**Calculated values: band gaps of crystals of space group C2/m that contain nitrogen**

For 13 crystals of space group C2/m that contain nitrogen, the table gives the band gaps as calculated with PW91 in FLEUR. The structures had been relaxed with PBE before these calculations. The mean atomic mass follows from the formula and is not a calculated result.

```
crystal,band gap (eV),mean atomic mass (u)
YSc2Al2N5,0.6,30
Ta4Nb2N3,0.0,106
HfW3Mo2N6,0.0,84
Nb3Mo2N5,0.0,54
YSc2InN4,1.0,44
Al3InN4,2.9,31
Hf2CN,0.0,96
YSc6InN8,0.5,37
YSc6GaN8,0.3,34
Zr2CN,0.0,52
Sc2Al2GaN5,1.1,28
Sc3AlN4,0.4,27
Nb2Mo4N3,0.0,68
```

In general, the mean atomic mass is lower for crystals whose band gap is larger. Against this tendency, YSc2InN4 has a larger band gap than Sc3AlN4 (1.0 eV and 0.4 eV) and still a higher mean atomic mass (44 u and 27 u).